Below are calculated longitudinal speed of sound and density for 9 crystals of two elements. Method: r2SCAN, program: GPAW. Mean atomic mass is listed for reference. It follows from the formula.

\begin{tabular}{lrrrr}
\hline
crystal & structure & mean atomic mass (u) & longitudinal speed of sound (km/s) & density (g/cm³) \\
\hline
YPt2 & cubic Laves & 159.7 & 4.404 & 14.18 \\
CdTe & P3\_121 & 120.0 & 3.326 & 6.39 \\
PdTe & NiAs type & 117.0 & 3.812 & 8.95 \\
TaSe4 & P4/mcc & 99.4 & 3.895 & 7.22 \\
NbC & WC type & 52.5 & 7.278 & 7.53 \\
BaB6 & Pm-3m & 28.9 & 8.813 & 4.31 \\
BP & wurtzite & 20.9 & 11.640 & 2.97 \\
AlN & P6\_3/mmc & 20.5 & 10.729 & 3.48 \\
LiMg & P4/mmm & 15.6 & 6.254 & 1.28 \\
\hline
\end{tabular}

There is a rough inverse trend. A higher mean atomic mass usually comes with a lower longitudinal speed of sound. Compare YPt2 and PdTe: YPt2 has a mean atomic mass of 159.7 u and PdTe one of 117.0 u, so YPt2 has the higher mean atomic mass. Its longitudinal speed of sound is higher, though: 4.404 km/s for YPt2, 3.812 km/s for PdTe.